# Effective hole mass and band gap for a set of crystals of three elements

This table holds calculated effective hole mass and band gap for 12 crystals of three elements. The calculations used GLLB-SC and were run in GPAW 26.7.0. The geometries used here come from a prior PBE relaxation.

```
crystal   structure  hole mass (mₑ)  band gap (eV)
Zn4HgTe5       Imm2            0.17          1.042
Zn5PbSe6       P3m1            0.52          1.752
In2SeS       Pmn2_1            0.78          2.175
ZrHfO4         Cmmm            2.35          6.593
Zn5Hg3S8       P3m1            0.46          1.330
MgZnO2        P-4m2            1.07          4.195
LiTaO3          R-3            2.13          7.071
AlIn2As3      I-4m2            0.09          0.655
Tl3I2Br       P-6m2            0.44          3.568
Al5InN6        P3m1            0.81          2.578
Ti2N2O           Cc            1.62          2.838
NbNO         I4_1md            0.75          2.661
```

A larger effective hole mass tends to go with a larger band gap. This is a tendency, not a strict rule. In2SeS and Tl3I2Br go against this tendency. In2SeS has the larger effective hole mass of the two (0.78 mₑ against 0.44 mₑ). Yet its band gap is smaller: 2.175 eV against 3.568 eV. For LiTaO3 the band gap is 7.071 eV, the largest value here. For AlIn2As3 it is 0.655 eV, the smallest value.